**Results for crystals that contain rhodium: longitudinal speed of sound, volume per atom, Young's modulus and elastic constant C13**

The table covers 7 crystals that contain rhodium. Their longitudinal speed of sound, volume per atom, Young's modulus and elastic constant C13 were obtained from calculations with PET-OMAD-S in UPET.

| crystal | longitudinal speed of sound (km/s) | volume per atom (Å³) | Young's modulus (GPa) | C13 (GPa) |
|---|---|---|---|---|
| AuRhPb4 (I422) | 2.731 | 23.4 | 53.09 | 57.8 |
| NbAl7Rh3W (P312) | 5.716 | 14.8 | 166.35 | 89.6 |
| Ti2Al2RhRu3 (P4/mmm) | 6.320 | 13.7 | 260.88 | 122.8 |
| NbAlRh2 (P4/mmm) | 5.934 | 14.3 | 251.65 | 158.8 |
| NiRh3 (P-6m2) | 5.975 | 12.8 | 300.76 | 188.1 |
| NbRhIr2 (P4/mmm) | 5.535 | 14.5 | 432.07 | 189.1 |
| RhRe (P4/mmm) | 5.743 | 13.9 | 462.07 | 216.4 |

Crystals with a higher elastic constant C13 tend to have a higher Young's modulus as well. The trend does not hold for NbAlRh2 compared with Ti2Al2RhRu3. With an elastic constant C13 of 158.8 GPa against 122.8 GPa, NbAlRh2 still has the lower Young's modulus, 251.65 GPa against 260.88 GPa. The Young's modulus ranges from 53.09 GPa for AuRhPb4 to 462.07 GPa for RhRe.